# Results for crystals that contain chlorine: formation energy, band gap and density

We calculated the formation energy, band gap and density of 10 crystals that contain chlorine with PW91, using SIESTA 5.4.2. The results are collected in the table. The mean atomic mass in the table is not a result of the calculations. It follows directly from the formula. As a rule, PW91 yields band gaps below the measured values.

```
crystal           mean atomic mass (u)  formation energy (eV/atom)  band gap (eV)  density (g/cm³)
BaTiPCl (R3m)                    62.91                      -1.287          0.000             4.29
Hg2AsCl (R3m)                   127.89                      -0.335          0.000             7.25
Sc2PCl3 (P4/mmm)                 37.87                      -1.694          0.000             2.74
MgCdAsCl (P-6m2)                 61.77                      -0.735          0.000             3.87
BaZrPCl (R3m)                    73.74                      -1.428          0.000             4.75
RbAgCl2 (P-3m1)                  66.06                      -1.315          2.665             3.88
Na4AgCl5 (Immm)                  37.71                      -1.803          2.793             2.76
Rb4AgCl5 (Immm)                  62.70                      -1.921          2.881             3.19
Li4AgCl5 (Immm)                  31.29                      -1.794          2.976             2.84
K4AgCl5 (Immm)                   44.15                      -1.932          3.004             2.50
```

The series Li4AgCl5 2.976 eV, Na4AgCl5 2.793 eV, K4AgCl5 3.004 eV, Rb4AgCl5 2.881 eV replaces one element by the next heavier member of its group each time. The band gap goes up at some steps and down at others. If one sorts the crystals by formation energy, the band gap mostly moves the other way: a higher formation energy tends to come with a smaller band gap. One exception is RbAgCl2. Its formation energy is higher than that of Sc2PCl3 (-1.315 eV/atom against -1.694 eV/atom), and still its band gap, at 2.665 eV, is larger than that of Sc2PCl3, at 0.000 eV.